### Crystals that contain tantalum and their calculated density and Fermi velocity

The following table presents calculated values of the density and Fermi velocity for 12 crystals that contain tantalum. The calculations were performed in VASP 6.6.1 with vdW-DF-cx.

```json
[
  {"crystal": "Lu2MgTa", "structure": "Heusler", "density (g/cm³)": 10.34, "mean Fermi velocity (×10⁵ m/s)": 1.89},
  {"crystal": "TiTaN2", "structure": "P-6m2", "density (g/cm³)": 10.45, "mean Fermi velocity (×10⁵ m/s)": 2.52},
  {"crystal": "TiTaN2", "structure": "Imm2", "density (g/cm³)": 10.48, "mean Fermi velocity (×10⁵ m/s)": 2.51},
  {"crystal": "TaMnAlRu", "structure": "F-43m", "density (g/cm³)": 10.92, "mean Fermi velocity (×10⁵ m/s)": 2.26},
  {"crystal": "TaCrN2", "structure": "Imm2", "density (g/cm³)": 11.47, "mean Fermi velocity (×10⁵ m/s)": 2.70},
  {"crystal": "TaMoN2", "structure": "P-6m2", "density (g/cm³)": 12.19, "mean Fermi velocity (×10⁵ m/s)": 4.81},
  {"crystal": "TaMoN2", "structure": "Imm2", "density (g/cm³)": 12.21, "mean Fermi velocity (×10⁵ m/s)": 5.01},
  {"crystal": "TaB2", "structure": "P6/mmm", "density (g/cm³)": 12.26, "mean Fermi velocity (×10⁵ m/s)": 8.76},
  {"crystal": "TaWN2", "structure": "P3m1", "density (g/cm³)": 13.24, "mean Fermi velocity (×10⁵ m/s)": 2.63},
  {"crystal": "TaMo", "structure": "CsCl type", "density (g/cm³)": 14.01, "mean Fermi velocity (×10⁵ m/s)": 7.97},
  {"crystal": "TaC", "structure": "rock salt", "density (g/cm³)": 14.49, "mean Fermi velocity (×10⁵ m/s)": 9.53},
  {"crystal": "TaRu", "structure": "CsCl type", "density (g/cm³)": 15.05, "mean Fermi velocity (×10⁵ m/s)": 3.13}
]
```

Crystals with a higher Fermi velocity tend to have a higher density as well, although the relation is not strict. Compared with TaRu, TaB2 has the higher Fermi velocity (8.76 ×10⁵ m/s against 3.13 ×10⁵ m/s) and nevertheless the lower density (12.26 g/cm³ against 15.05 g/cm³), contrary to the tendency. The same irregularity appears for TaMoN2 (P-6m2) relative to TaWN2. Here TaMoN2 (P-6m2) has the higher Fermi velocity of the two, with 4.81 ×10⁵ m/s against 2.63 ×10⁵ m/s, and yet its density is lower, amounting to 12.19 g/cm³ as against 13.24 g/cm³ for TaWN2. Among these crystals, the density is highest for TaRu (15.05 g/cm³) and lowest for Lu2MgTa (10.34 g/cm³).